### Crystals of space group Imm2 that contain tin: mean nearest-neighbour distance, band gap, density and formation energy

For this exercise we computed the mean nearest-neighbour distance, band gap, density and formation energy of 9 crystals of space group Imm2 that contain tin with r2SCAN, using VASP 6.6.1, and collected the results in the following table.

```json
[
  {"crystal": "Si2SnCO8", "mean nearest-neighbour distance (Å)": 1.5685, "band gap (eV)": 3.079, "density (g/cm³)": 4.4, "formation energy (eV/atom)": -1.894},
  {"crystal": "Si2Sn", "mean nearest-neighbour distance (Å)": 2.4395, "band gap (eV)": 0.453, "density (g/cm³)": 3.9, "formation energy (eV/atom)": 0.126},
  {"crystal": "Si3Ge2Sn", "mean nearest-neighbour distance (Å)": 2.4345, "band gap (eV)": 0.292, "density (g/cm³)": 4.2, "formation energy (eV/atom)": 0.083},
  {"crystal": "GeSnPb", "mean nearest-neighbour distance (Å)": 2.7181, "band gap (eV)": 0.000, "density (g/cm³)": 6.7, "formation energy (eV/atom)": 0.145},
  {"crystal": "Si4Ge4SnC", "mean nearest-neighbour distance (Å)": 2.3079, "band gap (eV)": 0.000, "density (g/cm³)": 4.4, "formation energy (eV/atom)": 0.237},
  {"crystal": "GeSn", "mean nearest-neighbour distance (Å)": 2.6162, "band gap (eV)": 0.000, "density (g/cm³)": 5.5, "formation energy (eV/atom)": 0.058},
  {"crystal": "GeSn2Pb3", "mean nearest-neighbour distance (Å)": 2.8093, "band gap (eV)": 0.000, "density (g/cm³)": 7.1, "formation energy (eV/atom)": 0.164},
  {"crystal": "Si5Sn", "mean nearest-neighbour distance (Å)": 2.3868, "band gap (eV)": 0.504, "density (g/cm³)": 3.2, "formation energy (eV/atom)": 0.076},
  {"crystal": "Si7Ge3Sn4", "mean nearest-neighbour distance (Å)": 2.4745, "band gap (eV)": 0.000, "density (g/cm³)": 4.3, "formation energy (eV/atom)": 0.121}
]
```

The mean nearest-neighbour distance is largest for GeSn2Pb3, at 2.8093 Å, and smallest for Si2SnCO8, at 1.5685 Å. There is a general tendency in the table for the mean nearest-neighbour distance to decrease as the band gap increases. You can see an exception in Si2Sn and Si4Ge4SnC: Si2Sn has the larger band gap of the two, 0.453 eV compared with 0.000 eV, and still its mean nearest-neighbour distance (2.4395 Å) is larger than that of Si4Ge4SnC (2.3079 Å).